## Mean nearest-neighbour distance, Debye temperature, bulk modulus and longitudinal speed of sound of crystals that contain phosphorus

Calculated mean nearest-neighbour distance, Debye temperature, bulk modulus and longitudinal speed of sound for 10 crystals that contain phosphorus (PET-OMAD-S, UPET).

| crystal | structure | mean nearest-neighbour distance (Å) | elastic Debye temperature (K) | bulk modulus (GPa) | longitudinal speed of sound (km/s) |
|---|---|---|---|---|---|
| Sr3Zn6Sb3As2P | P31m | 2.660 | 224.38 | 53.01 | 3.8 |
| InCdPS | R3m | 2.524 | 258.56 | 60.43 | 4.4 |
| Ga3BiP2 | I-4m2 | 2.435 | 267.48 | 61.73 | 4.2 |
| Ga4SbAs2P | R3m | 2.441 | 302.26 | 61.92 | 4.6 |
| TaNbSbPS2 | Pm | 2.484 | 331.40 | 89.68 | 4.7 |
| Al4SbAs2P | Pmm2 | 2.442 | 357.44 | 65.50 | 5.6 |
| Y2AsP | P4/mmm | 2.841 | 360.79 | 78.07 | 5.3 |
| YCuAsP | P4/nmm | 2.580 | 393.31 | 103.66 | 5.4 |
| ZnBeGeSnP4 | I-4 | 2.253 | 408.48 | 77.60 | 5.8 |
| VPO4 | I4_1/a | 1.659 | 631.80 | 201.11 | 8.0 |

The highest bulk modulus in the table is that of VPO4 (201.11 GPa), the lowest that of Sr3Zn6Sb3As2P (53.01 GPa). Where the Debye temperature is higher, the bulk modulus tends to be higher as well. Compare ZnBeGeSnP4 with TaNbSbPS2: ZnBeGeSnP4 has the higher Debye temperature (408.48 K against 331.40 K) but the lower bulk modulus (77.60 GPa against 89.68 GPa).